## Data for crystals of space group R-3m: band gap and formation energy

Values of band gap and formation energy are given for 10 crystals of space group R-3m. They were obtained from WC calculations run in GPAW 26.7.0. Mean atomic masses are derived from the formulas, not from the calculations.

\begin{tabular}{lrrr}
\hline
crystal & band gap (eV) & mean atomic mass (u) & formation energy (eV/atom) \\
\hline
CrFe3 & 0.0 & 54.9 & 0.058 \\
YHg & 0.0 & 144.7 & -0.444 \\
AlCo & 0.0 & 43.0 & -0.250 \\
YInN2 & 1.7 & 57.9 & -0.856 \\
Mg3AlSi8 & 0.0 & 27.0 & 0.052 \\
Fe6SiPb & 0.0 & 71.3 & 0.046 \\
YGaN2 & 1.5 & 46.7 & -0.922 \\
MgAl3Si8 & 0.0 & 27.5 & 0.147 \\
YAlN2 & 0.6 & 36.0 & -1.385 \\
InFe6Si & 0.0 & 59.7 & -0.067 \\
\hline
\end{tabular}

No crystal in the table exceeds MgAl3Si8 in formation energy (0.147 eV/atom), and none falls below YAlN2 (−1.385 eV/atom). Crystals with a larger band gap tend to have a lower formation energy. The trend does not hold for YInN2 relative to YAlN2: band gap 1.7 eV against 0.6 eV, formation energy −0.856 eV/atom against −1.385 eV/atom. The crystal with the larger band gap thus has the higher formation energy. Values of formation energy along a group: YAlN2 −1.385 eV/atom, YGaN2 −0.922 eV/atom, YInN2 −0.856 eV/atom. Each step down the group increases the formation energy. Mean formation energy: −1.054 eV/atom for the 3 crystals that contain nitrogen, −0.065 eV/atom for the rest.